# Density and volume per atom computed for a set of crystals that contain hydrogen

The values of density and volume per atom shown here for 9 crystals that contain hydrogen were obtained from calculations with HSE06, run in the unnamed code. The mean atomic mass in the table comes from the formula of each crystal rather than from the calculations.

| crystal | structure | density (g/cm³) | mean atomic mass (u) | volume per atom (Å³) |
|---|---|---|---|---|
| MgH2 | rutile | 1.450 | 8.77 | 10.045 |
| MgH2 | fluorite | 1.652 | 8.77 | 8.819 |
| NaH | zinc blende | 1.138 | 12.00 | 17.514 |
| NaH | rock salt | 1.429 | 12.00 | 13.946 |
| NaH | P6_3/mmc | 1.220 | 12.00 | 16.337 |
| RbH | rock salt | 2.611 | 43.24 | 27.503 |
| BaHCl | P4/nmm | 4.124 | 57.93 | 23.323 |
| CsH | rock salt | 3.432 | 66.96 | 32.401 |
| CsH | zinc blende | 2.604 | 66.96 | 42.698 |

On the whole, mean atomic mass and volume per atom rise together in this table: where the mean atomic mass is higher, the volume per atom is mostly larger too. The comparison of BaHCl with RbH runs against the tendency: the mean atomic mass of BaHCl is higher (57.93 u against 43.24 u), whereas its volume per atom is smaller (23.323 Å³ against 27.503 Å³). In volume per atom, the table spans from MgH2 (fluorite), at 8.819 Å³, up to CsH (zinc blende), at 42.698 Å³.